**Selected crystals of space group P4/mmm that contain oxygen: calculated minimum direct gaps**

Values of minimum direct gaps are given for 8 crystals of space group P4/mmm that contain oxygen. They were obtained from vdW-DF-C09 calculations run in SIESTA. Crystal structures were relaxed beforehand with r2SCAN. The mean atomic mass is not a calculated result. It follows from the chemical formula.

| crystal | mean atomic mass (u) | minimum direct gap (eV) |
|---|---|---|
| Sr2ScTaO6 | 49.7 | 1.4 |
| Ca2ScTaO6 | 40.2 | 2.0 |
| Sr2ZrTiO6 | 41.0 | 2.1 |
| ScTaPb2O6 | 73.6 | 2.0 |
| BaCaSn2O6 | 51.1 | 1.6 |
| Sr2TiSnO6 | 43.8 | 2.3 |
| Sr2HfTiO6 | 49.8 | 2.1 |
| CaSn2PbO6 | 58.1 | 2.2 |

No trend linking mean atomic mass to minimum direct gap is evident in the data. For the 3 members that contain titanium, the mean minimum direct gap is 2.2 eV. For all other members it is 1.8 eV. Sr2ScTaO6 (mean atomic mass 49.7 u) and Sr2HfTiO6 (mean atomic mass 49.8 u) are nearly equal in mean atomic mass but not in minimum direct gap, which is 1.4 eV for Sr2ScTaO6 and 2.1 eV for Sr2HfTiO6.

Calculations of this kind do not show whether all of these crystals can be made. Some of them exist only on paper.